Each of the 9 point defects in crystals that contain gold in the table has been treated with PBEsol in VASP, and the density of states near the Fermi level and change in volume per atom given there are the results of these calculations.

```
crystal	crystal structure	defect	DOS within 0.4 eV of the Fermi level (states/eV per atom)	change in volume (%)
HfAu2	I4/mmm	V-doped, cell of 27 atoms	0.539	-1.225
AuPd	R-3m	Cu-doped, cell of 32 atoms	0.766	-1.003
In2AuSn2	Aea2	25% Zn	0.439	-0.078
LaInAu	P-62m	Ag-doped, cell of 27 atoms	0.563	0.126
Ti6AuIr	Pm-3	Li-doped, cell of 32 atoms	1.244	0.132
InAu3	Pmmn	12.5% Sn	0.292	0.347
AuSb2	Pa-3	6.25% Bi	0.411	0.548
AgAu	WC type	8.33% Cd	0.245	0.617
Au2Bi	cubic Laves	6.25% Cd	0.258	0.706
```

The change in volume per atom ranges from -1.225 % for V-doped HfAu2 to 0.706 % for Au2Bi with 6.25% Cd. Where the change in volume per atom is larger, the density of states near the Fermi level is usually lower. The tendency is not without exceptions. Thus Li-doped Ti6AuIr has a larger change in volume per atom than V-doped HfAu2 (0.132 % against -1.225 %), yet its density of states near the Fermi level is higher: 1.244 states/eV per atom compared with 0.539 states/eV per atom.